**Table of point defects in crystals that contain copper with distance to the site's neighbours and change in volume per atom**

The table below lists the distance to the site's neighbours and change in volume per atom of 17 point defects in crystals that contain copper, all calculated with PBE in GPAW.

```
crystal,crystal structure,defect,mean distance to neighbours (Å),change in volume (%)
AlInCu2S4,I-4,"Pb-doped, cell of 32 atoms",2.7928,5.5
Cu3TeS3Cl,Cm,"16.7% Cd, −1.6% biaxial strain in the (10-10) plane",2.5622,5.0
LiIn2Cu3,P-3m1,16.7% Ag,2.7799,3.4
GaInCu2Se4,I-4,"Sn-doped, cell of 32 atoms",2.7311,2.1
LaCu2Si2,I4/mmm,25% Pd,2.4794,2.0
InCuSe2,I-42d,25% Sn,2.7587,1.7
AlCu3,P4/mmm,"Cd-doped, cell of 32 atoms",2.6933,1.6
NaCuSe,Cmme,"12.5% Sb, +0.8% biaxial strain in the (110) plane",2.6068,1.5
ZnBe4Cu,F-43m,25% Pt,2.5777,1.4
Cu,fcc,"Pd-doped, cell of 27 atoms",2.6090,1.3
NiCu,R-3m,25% Li,2.5299,1.0
NiCu2,fluorite,"Ge-doped, cell of 24 atoms",2.3247,0.8
Be2Cu,cubic Laves,6.25% Pd,2.5461,0.7
GaCuSe2,I-42d,"Al-doped, cell of 32 atoms",2.4391,-0.3
ZnCu5Te2S4,P3m1,"Bi-doped, cell of 36 atoms",2.7244,-0.4
Cu2ZnSnSe4,I-42m,"Ni-doped, cell of 32 atoms",2.3517,-0.5
Cu2O,Pn-3m,12.5% N,1.8259,-0.6
```

The largest distance to the site's neighbours in the table belongs to Pb-doped AlInCu2S4 (2.7928 Å). The smallest belongs to Cu2O with 12.5% N (1.8259 Å). On the whole, distance to the site's neighbours and change in volume per atom rise together here. Where the distance to the site's neighbours is larger, the change in volume per atom is usually larger as well. Bi-doped ZnCu5Te2S4 and LaCu2Si2 with 25% Pd go against the trend. The distance to the site's neighbours is larger for Bi-doped ZnCu5Te2S4 (2.7244 Å versus 2.4794 Å), but the change in volume per atom of Bi-doped ZnCu5Te2S4 (-0.4 %) is smaller than that of LaCu2Si2 with 25% Pd (2.0 %). Although Pb-doped AlInCu2S4 and InCuSe2 with 25% Sn nearly match in distance to the site's neighbours (2.7928 Å, 2.7587 Å), their change in volume per atom values of 5.5 % and 1.7 % are clearly apart.